### Lattice parameter a, density and formation energy in crystals of space group Pm-3 that contain tungsten

Calculations with PET-OMAD-S in UPET gave the lattice parameter a, density and formation energy of 6 crystals of space group Pm-3 that contain tungsten. The table shows the results. The mean atomic mass is set by the formula of each crystal. The calculations do not affect it.

<table>
<tr><th>crystal</th><th>a (Å)</th><th>density (g/cm³)</th><th>mean atomic mass (u)</th><th>formation energy (eV/atom)</th></tr>
<tr><td>Na7W</td><td>6.069</td><td>2.56</td><td>43</td><td>0.897</td></tr>
<tr><td>NbW7</td><td>5.059</td><td>17.70</td><td>172</td><td>0.135</td></tr>
<tr><td>W7Mo</td><td>5.029</td><td>18.06</td><td>173</td><td>0.115</td></tr>
<tr><td>TaW7</td><td>5.059</td><td>18.83</td><td>183</td><td>0.111</td></tr>
<tr><td>TiW7</td><td>5.028</td><td>17.43</td><td>167</td><td>0.066</td></tr>
<tr><td>AlPtW6</td><td>4.970</td><td>17.92</td><td>166</td><td>-0.067</td></tr>
</table>

Crystals with a larger lattice parameter a mostly have a higher formation energy as well. TaW7 and W7Mo go against this trend. TaW7 has the larger lattice parameter a of the two, 5.059 Å against 5.029 Å. Yet its formation energy is lower: 0.111 eV/atom against 0.115 eV/atom.